# Densities of states near the Fermi level for a set of crystals that contain tin

This table gives the densities of states near the Fermi level of 8 crystals that contain tin. The figures were calculated, using r2SCAN within GPAW. Note for reference: the atomic positions and cells were relaxed with r2SCAN+D3(BJ) before these calculations were run. Unlike the other columns, the mean atomic mass is fixed by the formula and was not computed.

\begin{tabular}{lrrr}
\hline
crystal & structure & DOS within 0.2 eV of the Fermi level (states/eV per atom) & mean atomic mass (u) \\
\hline
TaSnSe4 & P-3m1 & 0.4 & 103 \\
SnTeS & P6\_3mc & 0.5 & 93 \\
Pt2SnSe6 & P-3m1 & 0.1 & 109 \\
ZrSnTe4 & P-3m1 & 0.2 & 120 \\
Sn2CS2 & I4/mmm & 0.3 & 63 \\
TiTaSnS6 & P3m1 & 0.3 & 60 \\
SnTe2 & R-3m & 0.5 & 125 \\
TaSnS4 & P2/m & 0.4 & 71 \\
\hline
\end{tabular}

Across the table, the mean atomic mass does not follow the density of states near the Fermi level in any clear way.